**Crystals that contain tungsten: Debye temperature, phonon-limited resistivity at 300 K and Drude plasma energy**

Calculations with PBEsol in the unnamed code give the Debye temperature, phonon-limited resistivity at 300 K and Drude plasma energy of the 13 crystals that contain tungsten listed here.

| crystal | elastic Debye temperature (K) | resistivity from phonons at 300 K (μΩ cm) | Drude plasma energy (eV) |
|---|---|---|---|
| W2C (Pnnm) | 469.4 | 19 | 6.34 |
| WMoSi2Ge2 (P4mm) | 574.5 | 18 | 2.51 |
| NbWC (Pmn2_1) | 510.2 | 18 | 5.18 |
| Ni2W (Cmcm) | 404.2 | 17 | 3.35 |
| TaWMoP3 (R3) | 493.6 | 15 | 4.96 |
| TaWSi2Ge2 (Amm2) | 514.1 | 14 | 4.37 |
| WC (WC type) | 656.4 | 11 | 3.31 |
| W2MoC3 (P-6m2) | 689.2 | 10 | 3.64 |
| TaNbW2 (Cmm2) | 316.1 | 8 | 7.11 |
| AlIr2W (P4/mmm) | 432.2 | 6 | 5.78 |
| TaWMo2 (Cmm2) | 381.9 | 5 | 6.93 |
| NbWMo2 (Heusler) | 414.8 | 5 | 7.70 |
| TaW3 (Cmmm) | 347.6 | 5 | 6.72 |

The Drude plasma energy ranges from 2.51 eV for WMoSi2Ge2 to 7.70 eV for NbWMo2. Crystals with a higher Drude plasma energy tend to have a lower Debye temperature. One counterexample is NbWC, whose Drude plasma energy of 5.18 eV is higher than that of Ni2W (3.35 eV), although its Debye temperature, 510.2 K, is higher than the 404.2 K of Ni2W. The 3 crystals that contain niobium have a mean Drude plasma energy of 6.66 eV, compared with 4.79 eV for the others.